**Computed values for single layers: energy above the bulk and electron affinity**

We look at 14 single layers in this table. The columns hold the energy above the bulk and electron affinity. Every value was calculated with CP2K using LDA.

<table>
<tr><th>crystal</th><th>energy above the bulk (J/m²)</th><th>electron affinity (eV)</th></tr>
<tr><td>CdBr2</td><td>0.13</td><td>4.1</td></tr>
<tr><td>MnI2</td><td>0.14</td><td>4.5</td></tr>
<tr><td>CdCl2</td><td>0.14</td><td>4.3</td></tr>
<tr><td>BiI3</td><td>0.14</td><td>4.1</td></tr>
<tr><td>Al2TeSe</td><td>0.15</td><td>3.8</td></tr>
<tr><td>CrBrO</td><td>0.16</td><td>4.9</td></tr>
<tr><td>GeC</td><td>0.21</td><td>2.6</td></tr>
<tr><td>CrGeTe3</td><td>0.21</td><td>4.9</td></tr>
<tr><td>MnBiSbTe4</td><td>0.28</td><td>4.2</td></tr>
<tr><td>Mo3Se2S4</td><td>0.29</td><td>4.0</td></tr>
<tr><td>Tl2O</td><td>0.30</td><td>4.5</td></tr>
<tr><td>GeSb2Te4</td><td>0.33</td><td>4.4</td></tr>
<tr><td>P</td><td>0.41</td><td>4.6</td></tr>
<tr><td>SnPbO2</td><td>0.41</td><td>2.5</td></tr>
</table>

Now compare energy above the bulk and electron affinity. In this table there is no clear relation between them.